Crystals that contain niobium: volume per atom, maximum atomic spin moment and formation energy

The following table gives the calculated volume per atom, maximum atomic spin moment and formation energy for each of 7 crystals that contain niobium. All values were obtained with PBE+U in VASP 6.6.1.

```
crystal      structure  volume per atom (Å³)  max. spin moment of an atom (μB)  formation energy (eV/atom)
GdNb6Sn5          R-3m                 21.30                               6.9                       −0.31
RbNb2FeO7       Pmc2_1                 13.93                               4.2                       −2.58
KNbMn3O9        Pmn2_1                 12.72                               3.4                       −2.11
CsNb2CrO7       Pmc2_1                 14.74                               3.0                       −2.68
CsNbCo2O6       Pmn2_1                 18.46                               2.9                       −1.93
Mg2Nb2Co2O9      P-3c1                 11.17                               2.7                       −2.61
Sr4NbVO8          Cmmm                 14.61                               1.8                       −3.15
```

Of the crystals in the table, GdNb6Sn5 has the highest formation energy, at −0.31 eV/atom, and Sr4NbVO8 the lowest, at −3.15 eV/atom. A general tendency may be observed here: the higher the formation energy, the larger, as a rule, the maximum atomic spin moment. The tendency does not hold in every case. Compare CsNbCo2O6 and RbNb2FeO7: the former has the higher formation energy (−1.93 eV/atom against −2.58 eV/atom), but its maximum atomic spin moment is smaller (2.9 μB against 4.2 μB).